## Computed minimum direct gap, surface energy, electron affinity and ionisation energy across films that contain oxygen

What follows is a table of minimum direct gap, surface energy, electron affinity and ionisation energy for 7 films that contain oxygen, computed with r2SCAN in the unnamed code.

| crystal | crystal structure | film | minimum direct gap (eV) | surface energy (J/m²) | electron affinity (eV) | ionisation energy (eV) |
|---|---|---|---|---|---|---|
| SrSnO3(001) | Pnma | 5.7 Å | 2.54 | 1.22 | 2.68 | 5.2 |
| Mg2ZnCdO4(11-20) | P3m1 | 5.0 Å | 2.14 | 1.21 | 3.59 | 5.7 |
| Li3AlGa2O6(010) | Cm | 13.8 Å | 2.21 | 0.88 | 3.91 | 6.1 |
| ThZrTiO6(010) | Cm | 7.8 Å | 3.72 | 1.04 | 2.69 | 6.4 |
| SnO2(101) | rutile | 13.3 Å | 1.30 | 1.74 | 6.20 | 7.5 |
| GaHO2(010) | Pnma | 5.9 Å | 3.61 | 1.20 | 4.03 | 7.6 |
| RbReO4(001) | I4_1/a | 13.0 Å | 4.72 | 0.18 | 3.10 | 7.8 |

Of all entries, RbReO4(001) shows the largest minimum direct gap, 4.72 eV, and SnO2(101) the smallest, 1.30 eV. By and large, the surface energy is lower for crystals whose minimum direct gap is larger. Compare GaHO2(010) with Li3AlGa2O6(010): GaHO2(010) has the larger minimum direct gap, 3.61 eV against 2.21 eV, while its surface energy of 1.20 J/m² is higher than the 0.88 J/m² of Li3AlGa2O6(010).